Calculated with optB86b-vdW in VASP, the density of states near the Fermi level, volume per atom and formation energy of 16 crystals that contain arsenic are collected in the table below.

| crystal | structure | DOS within 0.2 eV of the Fermi level (states/eV per atom) | volume per atom (Å³) | formation energy (eV/atom) |
|---|---|---|---|---|
| BaRh2As2 | I4/mmm | 0.66 | 21.11 | -0.82 |
| BaNi2As2 | I4/mmm | 0.76 | 19.78 | -0.69 |
| BaZn2As2 | I4/mmm | 0.05 | 22.82 | -0.68 |
| BaRu2As2 | I4/mmm | 0.36 | 21.13 | -0.67 |
| RbWAs2F | P4/mmm | 0.57 | 21.51 | -0.51 |
| AlNi5As | P4/mmm | 0.21 | 12.04 | -0.38 |
| Ni5SiAs | P4/mmm | 0.57 | 11.78 | -0.35 |
| GaNi5As | P4/mmm | 0.23 | 12.09 | -0.30 |
| Ni5GeAs | P4/mmm | 0.60 | 12.11 | -0.26 |
| TaWMoAs3 | P3m1 | 0.54 | 16.62 | -0.19 |
| ReAsF | P-6m2 | 0.74 | 14.85 | -0.18 |
| GaInSbAs | R3m | 0.12 | 29.35 | -0.08 |
| GaIn2AsN2 | P3m1 | 0.10 | 18.04 | -0.07 |
| AlCo2Ag2As | P3m1 | 0.74 | 14.94 | 0.06 |
| GeSnAs2 | I-42d | 0.29 | 24.89 | 0.13 |
| SnAs | zinc blende | 0.94 | 32.83 | 0.15 |

Across this set, the volume per atom does not follow the formation energy in any clear way. The formation energy ranges from -0.82 eV/atom for BaRh2As2 to 0.15 eV/atom for SnAs. On average, the formation energy is -0.71 eV/atom for the 4 crystals that contain barium and -0.17 eV/atom for the rest.